Using VASP 6.6.1 at the PBE level, we calculated the densities of 12 crystals that contain ruthenium. The results are tabulated below. Unlike the other columns, the mean atomic mass requires no calculation, as it is fixed by the formula.

```
crystal                     mean atomic mass (u)  density (g/cm³)
Ir4Ru (I4/m)                               174.0             20.1
RuW2 (P4/nmm)                              156.2             16.6
Ru5Mo (P-62m)                              100.2             11.8
LiRuPb (P-6m2)                             105.1             10.4
ZrRu4Si (F-43m)                             87.3              9.2
Er3RuC (P4/mmm)                            123.0              8.1
Al6CoRu5 (P4/mmm)                           60.5              7.6
AlRuN (C2/m)                                47.4              7.2
AlRu (Cmmm)                                 64.0              6.8
CsRuSe3 (cubic perovskite)                  94.2              5.9
RuSiCl (P4/nmm)                             54.9              4.8
RuBr4 (Pm-3m)                               84.1              4.0
```

The highest density in the table belongs to Ir4Ru, at 20.1 g/cm³, and the lowest to RuBr4, at 4.0 g/cm³. Sorting the table by mean atomic mass shows the density generally increasing as well, with some exceptions. For RuBr4 and AlRuN the pattern is reversed: RuBr4 has the higher mean atomic mass (84.1 u vs 47.4 u) but the lower density (4.0 g/cm³ vs 7.2 g/cm³). The heavier atoms of RuBr4 are outweighed by the space they occupy: the volume per atom is 34.9 Å³ for RuBr4 and 10.9 Å³ for AlRuN. This is why RuBr4 is less dense than AlRuN.